The work function and density of states near the Fermi level shown here for 8 films that contain niobium were obtained by calculation, with WC as the method and SIESTA as the program. The crystal structures were relaxed beforehand with r2SCAN.

```
crystal	crystal structure	film	work function (eV)	DOS within 0.2 eV of the Fermi level (states/eV per atom)
Nb8Ru(101)	I4/mmm	9.2 Å	3.3	1.031
NbMo(110)	CsCl type	13.6 Å	4.2	0.824
TaNbC2(11-20)	R-3m	4.7 Å	3.9	0.566
Nb2AsP(010)	Imm2	11.9 Å	4.3	0.538
ZrTiNbN3(010)	Imm2	4.4 Å	2.4	0.469
NbVO4(110)	I4_1md	7.0 Å	4.9	0.456
TaNb2Al9(001)	Immm	11.5 Å	4.1	0.425
HfTaNbC3(010)	Imm2	11.2 Å	3.4	0.413
```

Of all the crystals listed, Nb8Ru(101) has the highest density of states near the Fermi level (1.031 states/eV per atom) and HfTaNbC3(010) the lowest (0.413 states/eV per atom). If we set the work function against the density of states near the Fermi level, no clear pattern emerges for these crystals. Averaged over the 3 crystals that contain tantalum, the density of states near the Fermi level comes to 0.468 states/eV per atom. For the remaining crystals the mean is 0.664 states/eV per atom.